### Maximum gap near the Fermi level and distance to the site's neighbours for point defects in crystals that contain sulfur, as calculated

Here we collect 6 point defects in crystals that contain sulfur together with their maximum gap near the Fermi level and distance to the site's neighbours. Every value was calculated with revTPSS, using VASP.

```
crystal,crystal structure,defect,max. gap near the Fermi level (eV),mean distance to neighbours (Å)
Cd3HgSe2S2,P3m1,"Ga-doped, cell of 32 atoms",0.308,2.487
Pb3SeS2,P-3m1,8.33% Sb,0.439,2.887
RhSbS,P2_13,12.5% Cl,0.694,2.568
Sn3Se4S2,–,"Bi-doped, sheet, cell of 27 atoms",1.006,2.789
Zn2SeS,R3m,"Bi-doped, cell of 28 atoms",1.346,2.832
Mo2SeS3,–,"16.7% P, sheet",1.499,2.420
```

We find no clear connection between the distance to the site's neighbours and the maximum gap near the Fermi level of these crystals. The distance to the site's neighbours is largest for Pb3SeS2 with 8.33% Sb, at 2.887 Å, and smallest for Mo2SeS3 with 16.7% P, at 2.420 Å.